The table below lists volume per atom, density and formation energy for 14 crystals that contain calcium. These are calculated values, obtained with PBEsol using VASP. The mean atomic mass is listed for reference. It is fixed by the formula rather than computed.

| crystal | structure | volume per atom (Å³) | mean atomic mass (u) | density (g/cm³) | formation energy (eV/atom) |
|---|---|---|---|---|---|
| CaInGe | P-62m | 23.9 | 75.84 | 5.268 | -0.4833 |
| Ca3Hg3As2P | P-62m | 23.0 | 100.31 | 7.250 | -0.6482 |
| Ca3LaTaAl3O12 | Amm2 | 11.0 | 35.65 | 5.373 | -3.0944 |
| CaGa2 | cubic Laves | 20.0 | 59.84 | 4.979 | -0.4848 |
| CaCd2Sb2 | P-3m1 | 27.9 | 101.68 | 6.048 | -0.4530 |
| Ca2MgCd3Sb4 | Cm | 27.9 | 92.87 | 5.535 | -0.5232 |
| CaCuAs | I4_1md | 19.7 | 59.52 | 5.014 | -0.7665 |
| Ca2AsI | R-3m | 29.9 | 70.49 | 3.916 | -1.4985 |
| CaSiSnO5 | C2/c | 12.3 | 33.36 | 4.509 | -2.6163 |
| Ba2SrCaZr4O12 | I4/mmm | 14.3 | 47.96 | 5.558 | -3.3462 |
| CaSi2 | fluorite | 23.0 | 32.08 | 2.318 | 0.4479 |
| CaMg5W2O12 | P-1 | 10.9 | 36.06 | 5.516 | -2.6075 |
| CaTi2Sn2 | P4/nmm | 23.9 | 74.65 | 5.188 | -0.1019 |
| CaMg2AsN | P4/mmm | 16.9 | 35.52 | 3.485 | -0.9125 |

The density is highest for Ca3Hg3As2P, with 7.250 g/cm³, and lowest for CaSi2, with 2.318 g/cm³. In most cases, a crystal whose density is higher also has a mean atomic mass that is higher. An example that does not fit is Ca3LaTaAl3O12 against Ca2AsI: 5.373 g/cm³ against 3.916 g/cm³ in density, but 35.65 u against 70.49 u in mean atomic mass, so the mean atomic mass of Ca3LaTaAl3O12 is lower. Ca2AsI ends up less dense even though its atoms weigh more on average. They are simply spread out more, with a volume per atom of 29.9 Å³ against 11.0 Å³ for Ca3LaTaAl3O12. Because density is mean atomic mass over volume per atom, this is enough to put Ca2AsI below Ca3LaTaAl3O12. Ba2SrCaZr4O12 and CaInGe are another exception: Ba2SrCaZr4O12 has the higher density of the two (5.558 g/cm³ against 5.268 g/cm³), yet its mean atomic mass is lower, at 47.96 u compared with 75.84 u for CaInGe. Heavier atoms do not make CaInGe denser here, because they take up more room than those of Ba2SrCaZr4O12: 23.9 Å³ per atom against 14.3 Å³. Density is mean atomic mass over volume per atom, and in this case the larger volume wins out. The density is almost identical for Ca2MgCd3Sb4 (5.535 g/cm³) and CaMg5W2O12 (5.516 g/cm³), while the mean atomic mass is quite different: 92.87 u against 36.06 u. It is worth remembering that a calculation of this type cannot say whether a crystal can be made. Some of the ones listed here exist only on paper.